### Calculated density of states near the Fermi level, maximum shift of a host atom and outward shift of the neighbours of point defects in crystals that contain silicon

The table gives the density of states near the Fermi level, maximum shift of a host atom and outward shift of the neighbours calculated for 9 point defects in crystals that contain silicon. The calculations were performed with the unnamed code at the PBEsol level.

| crystal | crystal structure | defect | DOS within 0.4 eV of the Fermi level (states/eV per atom) | max. shift of a host atom (Å) | mean outward shift of neighbours (Å) |
|---|---|---|---|---|---|
| Si7C | Cm | Si-on-C antisite, −0.75% biaxial strain in the (001) plane, cell of 32 atoms | 0.1 | 0.36 | 0.3 |
| HfCoNiSi2 | I-4m2 | Si-on-Co antisite, cell of 25 atoms | 0.6 | 0.14 | 0.1 |
| Pt2Si3Sn2C3 | P3m1 | C vacancy (next to 3 Si), cell of 39 atoms | 0.3 | 0.55 | 0.1 |
| Al7Si | P4/mmm | Al-on-Si antisite, cell of 32 atoms | 0.4 | 0.03 | 0.0 |
| NiPdSi2 | Pmn2_1 | Si vacancy (site 1 of 2), cell of 31 atoms | 0.3 | 0.17 | 0.0 |
| CoSi2 | fluorite | Si vacancy, cell of 23 atoms | 0.4 | 0.01 | 0.0 |
| CoNi3Si4 | Pm | Ni vacancy (site 1 of 3), cell of 31 atoms | 0.3 | 0.27 | 0.0 |
| NbW2Si6 | C222 | Si vacancy (next to 3 Nb, 5 Si and 2 W), cell of 35 atoms | 0.3 | 0.15 | 0.0 |
| Nb2Si3C5 | Imm2 | C vacancy (site 2 of 3), cell of 29 atoms | 0.4 | 0.27 | -0.1 |

A tendency for the density of states near the Fermi level to be lower in crystals whose maximum shift of a host atom is larger can be seen in the table. Contrary to this tendency, the C vacancy in Nb2Si3C5 has a larger maximum shift of a host atom than the Si vacancy in NbW2Si6 (0.27 Å against 0.15 Å), while its density of states near the Fermi level is higher (0.4 states/eV per atom against 0.3 states/eV per atom). The maximum shift of a host atom ranges from 0.01 Å for the Si vacancy in CoSi2 to 0.55 Å for the C vacancy in Pt2Si3Sn2C3.